The table below lists the maximum zone-centre phonon frequency without LO shift, elastic constant C12, mean nearest-neighbour distance and formation energy of 13 crystals that contain calcium, all calculated with MACE-MPA-0 in MACE.

```
crystal	max. phonon at Γ, no LO shift (cm⁻¹)	C12 (GPa)	mean nearest-neighbour distance (Å)	formation energy (eV/atom)
Ca2TiSiO6 (P4/mmm)	824.49	102	1.98	-3.1106
Ca2MgZn2O5 (R3m)	571.19	70	2.05	-2.2619
Ca2LiGaO4 (P4/mmm)	560.18	120	2.06	-2.2573
CaZn3O4 (P3m1)	544.63	86	2.03	-1.8504
Ca8ZnCdO10 (R-3m)	516.76	81	2.38	-2.7278
CaNiAuP2 (I-4m2)	350.50	104	2.52	-0.5455
CaHgGeSe3 (P-6)	272.35	25	2.65	-0.5940
CaZn2AsP (P3m1)	249.98	39	2.59	-0.6821
CaAlCd (P-62m)	221.58	18	2.97	-0.2476
BaCa2PbSe (P4/mmm)	214.26	12	3.08	-0.8977
Ca4Te3Se (P-4m2)	210.40	62	2.99	-1.5124
CaCd2SbP (P3m1)	194.29	35	2.83	-0.4923
CaZr2Pb2 (P4/nmm)	143.54	53	3.10	0.0318
```

With 120 GPa, Ca2LiGaO4 shows the highest elastic constant C12 of the set, whereas BaCa2PbSe, at 12 GPa, shows the lowest elastic constant C12. A tendency can be seen for the mean nearest-neighbour distance to be smaller in crystals whose elastic constant C12 is higher.

Compared with Ca2MgZn2O5, CaNiAuP2 has the higher elastic constant C12 (104 GPa against 70 GPa). Even so, its mean nearest-neighbour distance is larger: 2.52 Å against 2.05 Å. Further, the mean nearest-neighbour distance of Ca4Te3Se (2.99 Å) is larger than that of CaHgGeSe3 (2.65 Å), even though Ca4Te3Se has the higher elastic constant C12 of the two, with 62 GPa against 25 GPa. The 5 crystals that contain oxygen have a mean elastic constant C12 of 92 GPa, the others one of 44 GPa. For Ca2TiSiO6, the elastic constant C12 is 102 GPa and the mean nearest-neighbour distance is 1.98 Å. For CaNiAuP2, the elastic constant C12 is nearly the same at 104 GPa, while the mean nearest-neighbour distance is clearly different at 2.52 Å.